Computed electron affinity, surface energy, band gap and ionisation energy of films with (11-20) faces

Calculations with VASP at the PBE level supply the electron affinity, surface energy, band gap and ionisation energy of the 11 films with (11-20) faces assembled in the table.

| crystal | crystal structure | film | electron affinity (eV) | surface energy (J/m²) | band gap (eV) | ionisation energy (eV) |
|---|---|---|---|---|---|---|
| CaCd2As2(11-20) | P-3m1 | 8.9 Å | 3.86 | 0.592 | 0.40 | 4.26 |
| InN(11-20) | wurtzite | 7.1 Å | 4.83 | 1.239 | 0.53 | 5.36 |
| Pb4TeSeS2(11-20) | R3m | 11.0 Å | 3.84 | 0.323 | 0.81 | 4.65 |
| Al4GaSb2As3(11-20) | R3m | 8.4 Å | 4.11 | 0.542 | 0.90 | 5.01 |
| LiGaAsI(11-20) | R3m | 10.4 Å | 3.97 | 0.324 | 1.04 | 5.01 |
| Cd3TeSeS(11-20) | P3m1 | 6.6 Å | 4.10 | 0.246 | 1.49 | 5.59 |
| Al2Ga3As5(11-20) | R3m | 4.1 Å | 3.66 | 0.488 | 1.72 | 5.38 |
| RbLuSO(11-20) | R3m | 5.5 Å | 2.22 | 0.428 | 1.99 | 4.21 |
| Ca2Zn2SeS3(11-20) | P3m1 | 4.2 Å | 2.91 | 0.172 | 2.67 | 5.58 |
| BeSe(11-20) | wurtzite | 11.0 Å | 2.90 | 0.427 | 3.12 | 6.03 |
| Al2O3(11-20) | R3m | 9.1 Å | 3.44 | 1.412 | 3.24 | 6.68 |

Taken together, the entries show the band gap growing with the ionisation energy in most cases, so that a higher ionisation energy mostly goes with a larger band gap. One departure from the trend concerns InN(11-20) and RbLuSO(11-20). Although the ionisation energy of InN(11-20) is higher, at 5.36 eV compared with 4.21 eV, its band gap is smaller, 0.53 eV against 1.99 eV. Of the crystals in the table, Al2O3(11-20) has the highest ionisation energy, at 6.68 eV, while RbLuSO(11-20) has the lowest, at 4.21 eV.